### Data on crystals of space group Pm-3m that contain nitrogen: lattice parameter a and density of states near the Fermi level

Listed here are 6 crystals of space group Pm-3m that contain nitrogen together with their lattice parameter a and density of states near the Fermi level, which were computed with PBEsol using Quantum ESPRESSO 7.5. The mean atomic mass needs no calculation of the crystal and is obtained from the formula alone.

| crystal | a (Å) | DOS within 0.2 eV of the Fermi level (states/eV per atom) | mean atomic mass (u) |
|---|---|---|---|
| Zr3InN4 | 4.593 | 0.3 | 55.57 |
| Hf3InN4 | 4.555 | 0.3 | 88.29 |
| Ti3InN4 | 4.334 | 0.5 | 39.31 |
| TiNb3N4 | 4.341 | 0.5 | 47.83 |
| GaHg3N | 4.689 | 0.5 | 137.10 |
| Ni3NCl3 | 4.502 | 0.7 | 42.35 |

There is a general tendency for the mean atomic mass to be higher in crystals whose lattice parameter a is larger. Zr3InN4 and Hf3InN4 go against this: Zr3InN4 has the larger lattice parameter a of the two (4.593 Å against 4.555 Å), yet its mean atomic mass is lower (55.57 u against 88.29 u).